**Crystals of space group R-3c: lattice parameter a and density**

Calculated values of lattice parameter a and density for 9 crystals of space group R-3c follow. Method: PBEsol. Program: the unnamed code. The formula, not the calculation, gives the mean atomic mass.

| crystal | mean atomic mass (u) | a (Å) | density (g/cm³) |
|---|---|---|---|
| LaWN3 | 72.95 | 5.63 | 9.7 |
| TaAgO3 | 67.36 | 5.48 | 9.4 |
| TiHgO3 | 59.29 | 5.36 | 8.7 |
| LaGaO3 | 51.33 | 5.52 | 7.3 |
| LaCoO3 | 49.17 | 5.40 | 7.5 |
| LaNiO3 | 49.12 | 5.41 | 7.5 |
| LaMnO3 | 48.37 | 5.50 | 7.0 |
| LaAlO3 | 42.78 | 5.35 | 6.6 |
| LiNbO3 | 29.57 | 5.18 | 4.6 |

Mean atomic mass and lattice parameter a tend to rise together: a higher mean atomic mass mostly means a larger lattice parameter a. TiHgO3 and LaMnO3 run against the tendency. TiHgO3 has the higher mean atomic mass, 59.29 u against 48.37 u, yet the smaller lattice parameter a, 5.36 Å against 5.50 Å. The lattice parameter a is largest for LaWN3 and smallest for LiNbO3, at 5.63 Å and 5.18 Å.